Crystals of space group P3m1: minimum direct gaps

The minimum direct gaps given here for 15 crystals of space group P3m1 are calculated values (G0W0@PBEsol, VASP 6.6.1). Atomic positions and cell parameters were taken from earlier relaxations with PBEsol. The mean atomic mass in the table is determined by the composition alone and is not an output of the calculations.

\begin{tabular}{lrr}
\hline
crystal & mean atomic mass (u) & minimum direct gap (eV) \\
\hline
ScAl2N3 & 23.5 & 4.3 \\
Al3InN4 & 31.5 & 2.6 \\
ScAlGaN3 & 30.6 & 3.4 \\
Zn2Hg2SeS3 & 88.4 & 0.7 \\
YAlN2 & 36.0 & 3.4 \\
AlIn3N4 & 53.4 & 0.8 \\
MgZnSe2 & 61.9 & 2.8 \\
AlBN2 & 16.5 & 6.6 \\
YAl3Ga2N6 & 32.8 & 2.1 \\
Al2GaInN4 & 36.8 & 2.3 \\
MgZn3O4 & 35.6 & 2.5 \\
ScGaIn2N4 & 50.0 & 1.3 \\
YAl2N3 & 30.8 & 3.7 \\
ScCuS2 & 43.2 & 2.6 \\
GaInAsP & 72.6 & 1.0 \\
\hline
\end{tabular}

Among the listed crystals, the minimum direct gap is largest for AlBN2 (6.6 eV) and smallest for Zn2Hg2SeS3 (0.7 eV). In general, the mean atomic mass is lower where the minimum direct gap is larger. Although the minimum direct gap of MgZnSe2 (2.8 eV) is larger than that of YAl3Ga2N6 (2.1 eV), the mean atomic mass of MgZnSe2 (61.9 u) is higher than that of YAl3Ga2N6 (32.8 u). The same deviation occurs for YAlN2 relative to Al3InN4. The larger minimum direct gap belongs to YAlN2 (3.4 eV vs. 2.6 eV), but its mean atomic mass is higher (36.0 u vs. 31.5 u). Grouping the table by whether the crystals contain indium gives a mean minimum direct gap of 1.6 eV for those 5 crystals and 3.2 eV for the others. The calculations give no information on the synthesizability of all of these crystals. Several exist only as computed structures.